This table gives minimum direct gap and refractive index for 6 crystals that contain magnesium. The values are not measured. They were calculated with r2SCAN+D3(BJ)-ATM, using the unnamed plane-wave code. Before these calculations, the structures had been relaxed with r2SCAN, which is a different method. The mean atomic mass follows from the chemical formula alone, so it is not a calculated result.

```
crystal	minimum direct gap (eV)	mean atomic mass (u)	long-wavelength refractive index
Mg2GeSnO6 (C2/m)	3.20	33.6	1.9
Mg2TiGeO6 (C2/m)	2.85	26.5	2.1
MgHfIn2O6 (P-3m1)	1.94	52.8	2.1
Ca3LiMgB3N6 (R-3m)	3.22	19.1	2.0
MgZnO2 (Pmc2_1)	2.66	30.4	1.8
Mg2SiGeO6 (C2/m)	4.58	24.5	1.8
```

Mg2SiGeO6 has the largest minimum direct gap, 4.58 eV. MgHfIn2O6 has the smallest, 1.94 eV. As a rule of thumb for this table, the higher the mean atomic mass, the smaller the minimum direct gap. Not every pair of crystals follows it. The tendency does not hold for Mg2GeSnO6 and Mg2TiGeO6. For Mg2GeSnO6, the mean atomic mass is 33.6 u and the minimum direct gap is 3.20 eV. For Mg2TiGeO6, they are 26.5 u and 2.85 eV. So Mg2GeSnO6 has the higher mean atomic mass but the larger minimum direct gap. The 3 crystals that contain germanium have a mean minimum direct gap of 3.54 eV. The mean for the other crystals is 2.61 eV.